Films that contain sulfur: ionisation energy and minimum direct gap

Each row of the table is one of 7 films that contain sulfur. The columns give the ionisation energy and minimum direct gap. All entries were obtained with PBEsol in VASP 6.6.1. The crystal structures had been relaxed with PBE before these calculations.

| crystal | crystal structure | film | ionisation energy (eV) | minimum direct gap (eV) |
|---|---|---|---|---|
| Al2CS(11-20) | R3m | 6.9 Å | 4.889 | 1.115 |
| Na3AsS4(001) | P-42_1c | 7.2 Å | 6.223 | 2.178 |
| Cd3TeSeS(100) | Imm2 | 4.4 Å | 5.445 | 1.596 |
| SnPbSeS(11-20) | R3m | 8.5 Å | 4.569 | 1.134 |
| Zn3TeSeS(11-20) | P3m1 | 6.1 Å | 5.649 | 1.886 |
| Cd3Te2S(100) | I-4m2 | 4.5 Å | 5.399 | 1.589 |
| MgS(10-10) | P6_3mc | 3.5 Å | 4.762 | 1.117 |

Sorted by minimum direct gap, the table starts with Al2CS(11-20) at 1.115 eV. It ends with Na3AsS4(001) at 2.178 eV. The ionisation energy and the minimum direct gap tend to rise together. This holds for most, though not necessarily all, entries. Compare Al2CS(11-20) with SnPbSeS(11-20). Al2CS(11-20) has the higher ionisation energy of the two, 4.889 eV against 4.569 eV. Its minimum direct gap is still smaller, 1.115 eV against 1.134 eV. This pair is an exception.